I ran PBEsol calculations in the unnamed plane-wave code for 8 silver-doped crystals. The table gives their change in volume per atom and distance to the site's neighbours.

<table>
<tr><th>crystal</th><th>crystal structure</th><th>defect</th><th>change in volume (%)</th><th>mean distance to neighbours (Å)</th></tr>
<tr><td>MoN</td><td>P6_3mc</td><td>Ag-doped, cell of 32 atoms</td><td>1.4</td><td>2.29</td></tr>
<tr><td>CaCdC2O6</td><td>R-3</td><td>Ag-doped, cell of 40 atoms</td><td>−0.7</td><td>2.32</td></tr>
<tr><td>NbN</td><td>NiAs type</td><td>Ag-doped, cell of 36 atoms</td><td>0.8</td><td>2.34</td></tr>
<tr><td>ZrN</td><td>rock salt</td><td>Ag-doped, cell of 54 atoms</td><td>0.4</td><td>2.40</td></tr>
<tr><td>Pt5Rh3</td><td>I4/mmm</td><td>Ag-doped, cell of 32 atoms</td><td>0.3</td><td>2.75</td></tr>
<tr><td>BaPtSi3</td><td>I4mm</td><td>Ag-doped, cell of 25 atoms</td><td>1.2</td><td>2.59</td></tr>
<tr><td>FeCo</td><td>CsCl type</td><td>Ag-doped, cell of 32 atoms</td><td>1.4</td><td>2.53</td></tr>
<tr><td>MgZn2O3</td><td>P3m1</td><td>Ag-doped, cell of 48 atoms</td><td>1.1</td><td>2.19</td></tr>
</table>

There is no clear link between change in volume per atom and distance to the site's neighbours among these crystals. The distance to the site's neighbours ranges from 2.19 Å for Ag-doped MgZn2O3 to 2.75 Å for Ag-doped Pt5Rh3.